Maximum gap near the Fermi level, substitution energy and change in volume per atom, calculated for point defects in crystals that contain arsenic

The table gives maximum gap near the Fermi level, substitution energy and change in volume per atom for 7 point defects in crystals that contain arsenic, calculated with r2SCAN in VASP.

| crystal | crystal structure | defect | max. gap near the Fermi level (eV) | substitution energy (eV) | change in volume (%) |
|---|---|---|---|---|---|
| B5Sb2AsP2 | R3m | Bi-doped, cell of 30 atoms | 0.46 | 1.3 | 0.90 |
| In4AsP3 | R3m | Al-doped, cell of 32 atoms | 0.77 | -0.6 | -1.44 |
| Al2In3As5 | Cm | Te-doped, cell of 30 atoms | 0.81 | 1.1 | 2.73 |
| AlGaSbAs | R3m | Te-doped, cell of 28 atoms | 0.86 | 0.5 | 0.59 |
| AlInAsP | P3m1 | Zn-doped, cell of 36 atoms | 1.31 | 1.3 | -0.30 |
| Sr4As2O | I4/mmm | Sb-doped, cell of 35 atoms | 1.54 | 0.2 | 1.32 |
| Al3As2P | I-4m2 | Zn-doped, cell of 30 atoms | 1.73 | 1.6 | -0.10 |

Change in volume per atom ranges from -1.44 % for Al-doped In4AsP3 to 2.73 % for Te-doped Al2In3As5. Knowing the maximum gap near the Fermi level of a crystal here says little about its change in volume per atom. Mean change in volume per atom: -0.23 % for the 4 crystals that contain phosphorus, 1.55 % for the others. Energies are given for neutral defects, with the pure elements as the source and sink of atoms.